Calculated density and volume per atom across crystals of space group P6/mmm that contain oxygen

For 11 crystals of space group P6/mmm that contain oxygen, we calculate the density and volume per atom with PBE, running the calculations in the unnamed code, and collect the results in the table below. The mean atomic mass does not come from the calculations. It follows directly from the chemical formula.

| crystal | mean atomic mass (u) | density (g/cm³) | volume per atom (Å³) |
|---|---|---|---|
| Al2Te2O | 65.0 | 3.3 | 33.0 |
| Sr2AlO | 54.6 | 3.6 | 25.3 |
| Sn3TeO2 | 86.0 | 5.8 | 24.7 |
| Ga2GeO2 | 48.8 | 3.7 | 22.1 |
| Mg7O | 23.3 | 1.8 | 21.2 |
| MgO | 20.2 | 1.7 | 20.1 |
| Nb5O | 80.1 | 7.9 | 16.9 |
| TaO5 | 43.5 | 4.6 | 15.6 |
| NaTa3O2 | 99.6 | 11.1 | 14.8 |
| OsO | 103.1 | 13.8 | 12.4 |
| HfO2 | 70.2 | 11.5 | 10.1 |

- The table shows an opposing tendency: a higher density usually goes with a smaller volume per atom.
- With a density of 3.6 g/cm³, Sr2AlO outranks MgO at 1.7 g/cm³. Its volume per atom, however, comes out larger: 25.3 Å³ for Sr2AlO against 20.1 Å³ for MgO.
- The larger volume per atom of Sr2AlO would by itself lower its density, but its atoms weigh more on average: 54.6 u against 20.2 u for MgO. Since density is mean atomic mass over volume per atom, the heavier atoms make Sr2AlO the denser of the two.
- Compare Sn3TeO2 with Mg7O and the rule fails again. The density is higher for Sn3TeO2, 5.8 g/cm³ rather than 1.8 g/cm³. The volume per atom, however, is larger for Sn3TeO2: 24.7 Å³, where Mg7O has 21.2 Å³.
- Although its atoms take up more room, Sn3TeO2 is denser than Mg7O. Density equals mean atomic mass over volume per atom, and the mean atomic mass of Sn3TeO2 is 86.0 u, compared with 23.3 u for Mg7O. That heavier mass explains the difference.
- The volume per atom ranges from 10.1 Å³ for HfO2 up to 33.0 Å³ for Al2Te2O.

Because PBE usually gives slightly larger volumes than measured, its densities run slightly too low.